This log entry collects the minimum direct gap, electron affinity and mean nearest-neighbour distance of 17 films with (001) faces, calculated at the r2SCAN level in the unnamed plane-wave code.

```
crystal      crystal structure    film  minimum direct gap (eV)  electron affinity (eV)  mean nearest-neighbour distance (Å)
Bi2SO2(001)               Pnnm   9.5 Å                     0.85                   4.030                                2.278
RuS2(001)                 Pa-3  11.2 Å                     1.25                   4.062                                2.224
CO2(001)              P4_12_12   4.2 Å                     6.05                   3.469                                1.286
LaYO3(001)                C2/m  22.9 Å                     4.08                   1.189                                2.283
RbCl(001)            rock salt  16.7 Å                     5.47                   0.839                                3.286
GaBiO3(001)               Pcca   5.0 Å                     2.69                   2.574                                2.029
NbGaO4(001)               P2/c   7.4 Å                     3.08                   3.953                                1.888
ZrSeO(001)               P2_13  11.6 Å                     1.97                   2.892                                2.227
RuP4(001)                  P-1  18.6 Å                     0.66                   4.622                                2.215
HfO2(001)                 Pbca  15.2 Å                     4.27                   3.266                                2.052
HfTe2(001)               Fd-3m   8.4 Å                     0.28                   4.944                                2.818
LiNbO3(001)               C2/c  14.7 Å                     3.19                   3.277                                1.882
GeSnO4(001)             P2_1/c   5.1 Å                     1.61                   6.022                                1.854
PbSeO3(001)             P2_1/m  12.8 Å                     3.86                   2.090                                1.863
ZrHfO4(001)            P-42_1m   6.4 Å                     4.59                   2.016                                1.953
SrGeF6(001)              Fm-3m  12.6 Å                     6.85                   2.381                                1.867
BaTiS4(001)               C2/c  11.1 Å                     1.68                   3.900                                2.318
```

Range of minimum direct gap: from 0.28 eV for HfTe2(001) up to 6.85 eV for SrGeF6(001). There is a general tendency for a larger electron affinity to come with a smaller minimum direct gap. An exception is CO2(001) against PbSeO3(001). Its electron affinity is larger (3.469 eV against 2.090 eV), yet its minimum direct gap is larger (6.05 eV against 3.86 eV).